Calculated values of volume per atom, formation energy and density for 7 crystals of space group Cm follow. Method: SevenNet-l3i5. Program: SevenNet. Mean atomic mass: from the formula, not computed.

```
crystal,volume per atom (Å³),formation energy (eV/atom),density (g/cm³),mean atomic mass (u)
ScGa2InO6,12.438,-2.11,5.277,39.52
CaZn3O4,13.660,-1.74,4.562,37.53
GaAlP2,20.789,-0.54,3.168,39.66
Ga5AsP4,21.326,-0.40,4.263,54.74
Zr2HfTiN4,11.556,-1.65,8.349,58.10
ScAlGaInO6,12.177,-2.48,4.807,35.25
YScGa4N6,13.116,-0.84,5.241,41.40
```

Ga5AsP4 has the highest formation energy in the table (-0.40 eV/atom), and ScAlGaInO6 has the lowest formation energy (-2.48 eV/atom). In most cases, the volume per atom is larger where the formation energy is higher. Zr2HfTiN4 runs against this: its formation energy is higher than that of ScGa2InO6 (-1.65 eV/atom against -2.11 eV/atom), yet its volume per atom is smaller (11.556 Å³ against 12.438 Å³).

The results do not establish that every crystal can be made. Some of them exist only on paper.